Calculated density of states near the Fermi level and work function of films with (001) faces

Calculations with optB86b-vdW in VASP 6.6.1 yield the density of states near the Fermi level and work function of 7 films with (001) faces, which the table collects. The structures entering these calculations are those obtained earlier by relaxation with r2SCAN.

```
crystal,crystal structure,film,DOS within 0.2 eV of the Fermi level (states/eV per atom),work function (eV)
PdSe2(001),Pa-3,12.5 Å,0.428,5.07
LaGa2(001),Imma,4.2 Å,1.135,3.11
V3Cu2(001),I4/mmm,20.6 Å,0.897,4.70
CdO(001),rock salt,9.4 Å,0.171,5.10
Zn2C(001),P4_2/mnm,8.2 Å,0.225,4.68
TiNbN2(001),I4_1/amd,4.3 Å,0.724,3.18
NiGe(001),Pnma,11.5 Å,0.463,4.62
```

A higher density of states near the Fermi level is, for the most part, accompanied by a smaller work function. Compare V3Cu2(001) and NiGe(001): the first has the higher density of states near the Fermi level, 0.897 states/eV per atom against 0.463 states/eV per atom, but its work function is larger, 4.70 eV against 4.62 eV. With 1.135 states/eV per atom, LaGa2(001) has the highest density of states near the Fermi level of all, while the density of states near the Fermi level of CdO(001), 0.171 states/eV per atom, is the lowest in the table.